Calculated values of density of states near the Fermi level, formation energy and Fermi velocity are reported here for 8 crystals that contain molybdenum. All calculations used PBEsol as implemented in GPAW.

| crystal | structure | DOS within 0.2 eV of the Fermi level (states/eV per atom) | formation energy (eV/atom) | mean Fermi velocity (×10⁵ m/s) |
|---|---|---|---|---|
| WMoC2 | P-6m2 | 0.182 | −0.24 | 5.432 |
| WMoC2 | Pmm2 | 0.187 | −0.24 | 5.110 |
| ZrMoCN | R3m | 0.368 | −0.85 | 5.053 |
| TiMoSi2 | P-6m2 | 0.513 | −0.44 | 4.081 |
| WMo3 | R-3m | 0.575 | 0.00 | 7.590 |
| TaNbMo2 | Imm2 | 0.586 | −0.15 | 6.485 |
| AgMo | Cmme | 0.612 | 0.24 | 5.583 |
| MoN | zinc blende | 1.038 | −0.20 | 3.828 |

- Of all entries, AgMo shows the highest formation energy (0.24 eV/atom) and ZrMoCN the lowest (−0.85 eV/atom).
- Fermi velocity and formation energy tend to move together here. Crystals with a higher Fermi velocity mostly show a higher formation energy.
- Compared with MoN, ZrMoCN has a higher Fermi velocity (5.053 ×10⁵ m/s against 3.828 ×10⁵ m/s) but a lower formation energy (−0.85 eV/atom against −0.20 eV/atom), contrary to the tendency.
- Separating the 3 crystals that contain carbon from the others gives mean formation energies of −0.44 eV/atom and −0.11 eV/atom, respectively.